**Calculated density of states near the Fermi level and Fermi velocity of crystals of space group R-3m**

This table reports calculated density of states near the Fermi level and Fermi velocity for 7 crystals of space group R-3m. The calculations were made with RPBE in SIESTA 5.4.2. Before these calculations, I relaxed the crystal structures with PBE. The mean atomic mass is fixed by the formula of each crystal and is therefore not a calculated result.

| crystal | DOS within 0.2 eV of the Fermi level (states/eV per atom) | mean Fermi velocity (×10⁵ m/s) | mean atomic mass (u) |
|---|---|---|---|
| InPb | 0.458 | 11.88 | 161.01 |
| In2TeC | 0.331 | 8.03 | 92.31 |
| TaWC2 | 0.384 | 7.34 | 97.20 |
| TaMoC2 | 0.450 | 5.62 | 75.23 |
| TaVC2 | 0.414 | 4.86 | 63.98 |
| Nb2SiC | 0.678 | 4.70 | 56.48 |
| ScVC2 | 0.216 | 4.13 | 29.98 |

Crystals with a higher mean atomic mass mostly have a higher Fermi velocity as well. TaWC2 does not fit this tendency: its mean atomic mass is higher than that of In2TeC (97.20 u against 92.31 u), yet its Fermi velocity is lower (7.34 ×10⁵ m/s against 8.03 ×10⁵ m/s).